### Table of elastic constant C13, elastic constant C12, Young's modulus and transverse speed of sound for crystals of two elements

This table collects calculated elastic constant C13, elastic constant C12, Young's modulus and transverse speed of sound for 11 crystals of two elements, obtained with r2SCAN in GPAW.

| crystal | C13 (GPa) | C12 (GPa) | Young's modulus (GPa) | transverse speed of sound (km/s) |
|---|---|---|---|---|
| HgTe (wurtzite) | 25 | 33.53 | 36 | 1.32 |
| Si3Ge (P3m1) | 32 | 49.27 | 158 | 4.56 |
| HgSe (wurtzite) | 35 | 43.84 | 36 | 1.29 |
| Li2Pt (P6/mmm) | 39 | 35.67 | 80 | 1.89 |
| Ge3C (P-4m2) | 64 | 46.86 | 186 | 3.70 |
| MoB2 (P6_3/mmc) | 84 | 181.48 | 552 | 5.84 |
| AlNi (R-3m) | 92 | 110.71 | 187 | 3.50 |
| TaAl (P4/mmm) | 118 | 32.97 | 134 | 2.17 |
| MoSi2 (P6_222) | 128 | 75.25 | 392 | 5.08 |
| FeCo (WC type) | 170 | 194.94 | 396 | 4.03 |
| WP (I4_1md) | 174 | 183.29 | 333 | 3.25 |

The transverse speed of sound and the Young's modulus tend to rise together across the table. Si3Ge has a higher transverse speed of sound than WP, 4.56 km/s against 3.25 km/s. Its Young's modulus is nevertheless lower, 158 GPa against 333 GPa. MoB2 has the highest transverse speed of sound in the set, 5.84 km/s, while HgSe has the lowest transverse speed of sound, 1.29 km/s.